This brief covers 7 crystals that contain oxygen. Their elastic constant C33, minimum direct gap and electronic permittivity, as listed in the table, were calculated with PBEsol in VASP 6.6.1.

| crystal | structure | C33 (GPa) | minimum direct gap (eV) | electronic relative permittivity |
|---|---|---|---|---|
| CsLiNb2O6 | P4/mmm | 387 | 1.49 | 7.0 |
| ZrHfTiGeO8 | I-4 | 334 | 3.47 | 5.4 |
| ScGa2InO6 | P-3m1 | 278 | 2.33 | 4.5 |
| LiAlO2 | P4_12_12 | 173 | 4.63 | 2.8 |
| InAsO4 | I4_1/a | 170 | 1.39 | 4.8 |
| Li3NbO8 | I-42m | 71 | 2.44 | 3.2 |
| Rb3TaO8 | I-42m | 43 | 3.34 | 2.8 |

In general, the electronic permittivity is higher where the elastic constant C33 is higher, although the trend is not strict. The tendency does not hold for LiAlO2 and Li3NbO8. Although LiAlO2 has a higher elastic constant C33 (173 GPa, against 71 GPa for Li3NbO8), its electronic permittivity of 2.8 is lower than the 3.2 of Li3NbO8.

Although their elastic constant C33 is almost equal, at 173 GPa for LiAlO2 and 170 GPa for InAsO4, the two differ markedly in electronic permittivity: 2.8 against 4.8. The highest elastic constant C33 in the table belongs to CsLiNb2O6 (387 GPa). The lowest belongs to Rb3TaO8 (43 GPa). Not all of the crystals considered here are necessarily obtainable, as calculations of this kind cannot show this. Some exist only as computed structures.